# Data on crystals that contain germanium: elastic constant C33 and elastic constant C12

Calculated with MACE-MPA-0 in MACE 0.3.16, the elastic constant C33 and elastic constant C12 of 18 crystals that contain germanium are set out below.

| crystal | structure | C33 (GPa) | C12 (GPa) |
|---|---|---|---|
| Co2Ni2SiGe | P-6m2 | 350 | 221.1 |
| Al2Pt9Ge | P4/mmm | 291 | 192.4 |
| VW4Si9Ge | I4mm | 552 | 180.8 |
| HfAl2GeO6 | P4/mmm | 379 | 158.2 |
| HfRu2Ge | P4/mmm | 439 | 149.1 |
| GaFe6Ge2 | P-62m | 198 | 139.8 |
| Pd6Si2Ge | P-6 | 180 | 131.3 |
| Ni3RuSi3Ge | R3 | 265 | 126.7 |
| NbGeC2 | P3m1 | 315 | 123.2 |
| SiGeO4 | I-4m2 | 246 | 103.4 |
| TiNbSiGeO8 | I-4m2 | 392 | 87.4 |
| VGaGeC | P3m1 | 101 | 78.6 |
| Si3Ge5C2 | R3m | 140 | 58.9 |
| Si5Ge3Sn2 | R3m | 134 | 48.9 |
| HfGe2Sn | R3m | 67 | 43.3 |
| LaMg2Ge2 | P-3m1 | 68 | 31.8 |
| SiGe | I-4m2 | 120 | 30.9 |
| Ge3SnTeSe3 | P4/mmm | 138 | 12.2 |

The elastic constants C33 and elastic constants C12 broadly rise together: crystals with a higher elastic constant C33 mostly show a higher elastic constant C12. Compare TiNbSiGeO8 with GaFe6Ge2: the elastic constant C33 is 392 GPa for TiNbSiGeO8 and 198 GPa for GaFe6Ge2, so higher for TiNbSiGeO8, whereas the elastic constant C12 of TiNbSiGeO8, 87.4 GPa, is lower than that of GaFe6Ge2, 139.8 GPa. For the 3 crystals that contain tin, the elastic constant C12 averages 34.8 GPa. The remaining entries average 120.9 GPa. At 221.1 GPa, the elastic constant C12 of Co2Ni2SiGe is the highest in the table. The elastic constant C12 of Ge3SnTeSe3, at 12.2 GPa, is the lowest.